The density and volume per atom of 11 crystals that contain gallium, calculated at the CHGNet 0.3.0 level with the chgnet package, are listed in the table. The mean atomic mass column is determined by the formula of each crystal, not by the calculations.

| crystal | structure | density (g/cm³) | mean atomic mass (u) | volume per atom (Å³) |
|---|---|---|---|---|
| Al4GaIr5 | P4/mmm | 13.7 | 113.9 | 13.823 |
| GaNi | CsCl type | 8.6 | 64.2 | 12.332 |
| Ga2InN3 | I-4m2 | 6.3 | 49.4 | 12.966 |
| GaCuO2 | P6_3/mmc | 6.0 | 41.3 | 11.378 |
| GaAs | rock salt | 6.0 | 72.3 | 20.060 |
| Al2GaInO6 | P-3m1 | 5.3 | 33.5 | 10.571 |
| Ga3InAs4 | P-43m | 5.1 | 78.0 | 25.381 |
| GaAlAs2 | P3m1 | 4.3 | 61.6 | 23.704 |
| AlGaSbP | P3m1 | 4.2 | 62.4 | 24.547 |
| Sc3GaO6 | R3 | 4.1 | 30.1 | 12.234 |
| Al2GaB3P3N3 | P31m | 3.3 | 24.3 | 12.112 |

As a general tendency, crystals whose mean atomic mass is higher also have a larger volume per atom. An exception is provided by Al4GaIr5 and AlGaSbP: Al4GaIr5 has the higher mean atomic mass (113.9 u against 62.4 u), yet its volume per atom is smaller (13.823 Å³ against 24.547 Å³).